### Calculated work function, band gap and surface energy for films that contain selenium

All values of work function, band gap and surface energy in this table come from PBEsol calculations performed with CP2K on 17 films that contain selenium.

| crystal | crystal structure | film | work function (eV) | band gap (eV) | surface energy (J/m²) |
|---|---|---|---|---|---|
| PdSeS(010) | P2_12_12_1 | 11.5 Å | 4.5 | 0.000 | 0.67 |
| NaCrSe2(11-20) | R-3m | 3.7 Å | 4.1 | 0.000 | 0.53 |
| TaInSe2(11-20) | P-6m2 | 8.5 Å | 4.3 | 0.000 | 1.00 |
| Pb3Se2S(100) | Immm | 6.4 Å | 4.3 | 0.000 | 0.62 |
| PdTeSe(11-20) | P3m1 | 7.8 Å | 4.7 | 0.000 | 0.86 |
| Bi2Se(10-10) | P-3m1 | 10.8 Å | 4.3 | 0.000 | 0.47 |
| Pb2TeSe(11-20) | R-3m | 6.6 Å | 4.2 | 0.000 | 0.55 |
| TlNi2Se2(101) | I4/mmm | 3.7 Å | 4.6 | 0.000 | 0.53 |
| Pt2Se3S(010) | Cm | 5.6 Å | 5.4 | 0.000 | 1.07 |
| Pd4Se(001) | P-42_1c | 5.6 Å | 4.9 | 0.000 | 1.19 |
| LaSe(110) | rock salt | 8.5 Å | 2.6 | 0.000 | 0.97 |
| Ta4GaSe8(001) | F-43m | 15.5 Å | 4.7 | 0.000 | 0.42 |
| GeSb2Te2Se2(10-11) | R-3m | 7.1 Å | 4.7 | 0.000 | 0.37 |
| PdSe2(100) | Pa-3 | 15.8 Å | 5.0 | 0.000 | 0.38 |
| Cs2NbCuSe4(100) | Fddd | 7.1 Å | 3.7 | 0.000 | 0.85 |
| Sn3Te2Se(11-20) | P-3m1 | 6.6 Å | 4.1 | 0.000 | 0.49 |
| PtTeSe(11-20) | P3m1 | 5.9 Å | 5.1 | 0.000 | 0.87 |

Within this set, the surface energy does not follow the work function in any obvious way. Across the table, the surface energy ranges from 0.37 J/m² for GeSb2Te2Se2(10-11) to 1.19 J/m² for Pd4Se(001). For PdSe2(100) and PtTeSe(11-20), the work function is nearly identical (5.0 eV and 5.1 eV), whereas the surface energy differs markedly (0.38 J/m² and 0.87 J/m²).